PySCF calculations with PBE give the density of states near the Fermi level, net spin moment per atom and degree of spin polarisation near the Fermi level listed here for 7 crystals that contain nitrogen. Before these calculations, each structure was relaxed with PBEsol. Unlike the other columns, mean atomic mass needs no calculation beyond the formula.

| crystal | structure | DOS within 0.2 eV of the Fermi level (states/eV per atom) | mean atomic mass (u) | net moment per atom (μB) | degree of spin polarisation (%) |
|---|---|---|---|---|---|
| Pr2CN2O2 | P-3m1 | 1.253 | 51 | 0.57 | 100.0 |
| PrN | rock salt | 3.181 | 77 | 1.00 | 97.1 |
| Dy3AlN | Pm-3m | 3.522 | 106 | 3.16 | 86.8 |
| GdN | rock salt | 0.046 | 86 | 3.50 | 84.8 |
| CrN | rock salt | 1.126 | 33 | 1.19 | 70.8 |
| Fe3PdN | Pm-3m | 0.757 | 58 | 1.65 | 68.9 |
| Ti4WCN4 | P3m1 | 0.582 | 44 | 0.10 | 24.1 |

Where the net spin moment per atom is larger, the mean atomic mass is usually higher too. The trend fails for CrN against Pr2CN2O2. Net spin moment per atom: 1.19 μB and 0.57 μB. Mean atomic mass: 33 u and 51 u. So CrN has the larger net spin moment per atom, yet its mean atomic mass is lower.